Elastic constant C44, longitudinal speed of sound, density and Young's modulus of crystals of space group I-43m

The following table contains elastic constant C44, longitudinal speed of sound, density and Young's modulus for 6 crystals of space group I-43m. The values were calculated with VASP at the PBEsol level.

| crystal | C44 (GPa) | longitudinal speed of sound (km/s) | density (g/cm³) | Young's modulus (GPa) |
|---|---|---|---|---|
| Na3BiSe4 | 2 | 2.3 | 4.80 | 10.7 |
| Na3SbS4 | 3 | 3.4 | 2.96 | 17.9 |
| Na3SbSe4 | 3 | 2.7 | 4.16 | 15.3 |
| Na3AsS4 | 4 | 3.7 | 2.65 | 21.3 |
| Na3PSe4 | 5 | 3.0 | 3.64 | 20.4 |
| Na3SbTe4 | 7 | 2.4 | 4.73 | 15.3 |

The crystal ranked first by longitudinal speed of sound is ranked last by density, and this reversal holds throughout the table. The highest density in the table is found for Na3BiSe4 (4.80 g/cm³), the lowest for Na3AsS4 (2.65 g/cm³). In the series Na3SbS4 2.96 g/cm³, Na3SbSe4 4.16 g/cm³, Na3SbTe4 4.73 g/cm³, a single element is replaced by the next one down its group, and the density rises at each step. When the 3 crystals that contain selenium are taken separately, their mean density is 4.20 g/cm³, against 3.45 g/cm³ for all others.